Computed density of states near the Fermi level and work function for a set of films with (11-20) faces that contain silicon

Listed: density of states near the Fermi level and work function of 8 films with (11-20) faces that contain silicon. All values were calculated with LDA in GPAW. Relaxation of the structures had been done with PBEsol in advance.

| crystal | crystal structure | film | DOS within 0.2 eV of the Fermi level (states/eV per atom) | work function (eV) |
|---|---|---|---|---|
| Si13Sn2C5(11-20) | – | 8 Å, Sn at the surface | 0.276 | 4.30 |
| BaSi2(11-20) | P6/mmm | 8.2 Å | 0.305 | 3.39 |
| Si2GeC(11-20) | R3m | 10.1 Å | 0.297 | 4.57 |
| CoNiSi4(11-20) | R-3m | 7.5 Å | 0.383 | 5.17 |
| Si6SnC(11-20) | R3m | 7.5 Å | 0.214 | 4.59 |
| Si3C(11-20) | – | 8 Å, Si at the surface | 0.294 | 4.83 |
| Si3GeC2(11-20) | P3m1 | 9.8 Å | 0.079 | 4.67 |
| CaSi2(11-20) | CdI2 type | 11.6 Å | 0.260 | 4.12 |

CoNiSi4(11-20) has the largest work function (5.17 eV) and BaSi2(11-20) the smallest work function (3.39 eV). In this set, the work function and the density of states near the Fermi level appear unrelated.